### Fermi velocity, density of states near the Fermi level and mean nearest-neighbour distance of crystals that contain nickel, a worked exercise

For this exercise we take 15 crystals that contain nickel and tabulate their Fermi velocity, density of states near the Fermi level and mean nearest-neighbour distance. Every value was calculated with PBE, using Quantum ESPRESSO.

| crystal | mean Fermi velocity (×10⁵ m/s) | DOS within 0.2 eV of the Fermi level (states/eV per atom) | mean nearest-neighbour distance (Å) |
|---|---|---|---|
| NiH (P4_2/mmc) | 3.3 | 0.49 | 1.6651 |
| NiC (rock salt) | 5.1 | 0.66 | 2.0335 |
| CoNiAs2 (P-3m1) | 4.4 | 0.69 | 2.4237 |
| MnFe2Ni (P4mm) | 2.7 | 1.24 | 2.4336 |
| CoNi2Cu (F-43m) | 1.9 | 1.14 | 2.4424 |
| FeCo2Ni (P4mm) | 3.4 | 0.84 | 2.4758 |
| AlCo2Ni (I4/mmm) | 2.3 | 1.20 | 2.5053 |
| Ni3Pd (Fm-3m) | 2.2 | 1.62 | 2.5139 |
| InNi2Sb (P-6m2) | 6.0 | 0.57 | 2.5646 |
| AlFeNiPt (F-43m) | 2.8 | 1.01 | 2.5857 |
| NiTe2 (CdI2 type) | 5.5 | 0.57 | 2.6110 |
| FeNiIr2 (P4/mmm) | 3.1 | 1.17 | 2.6202 |
| Ni2PdPt (P4/mmm) | 2.7 | 1.51 | 2.6325 |
| NiMo3 (Cu3Au type) | 5.2 | 0.85 | 2.7358 |
| NiW3 (Cu3Au type) | 5.1 | 0.80 | 2.7586 |

- At one end of the range of mean nearest-neighbour distances stands NiW3, with 2.7586 Å. At the other end is NiH, with 1.6651 Å.
- Knowing the mean nearest-neighbour distance of a crystal in this table tells us little about its density of states near the Fermi level.
- NiTe2 and FeNiIr2 have almost the same mean nearest-neighbour distance, 2.6110 Å and 2.6202 Å, but clearly different densities of states near the Fermi level: 0.57 states/eV per atom and 1.17 states/eV per atom.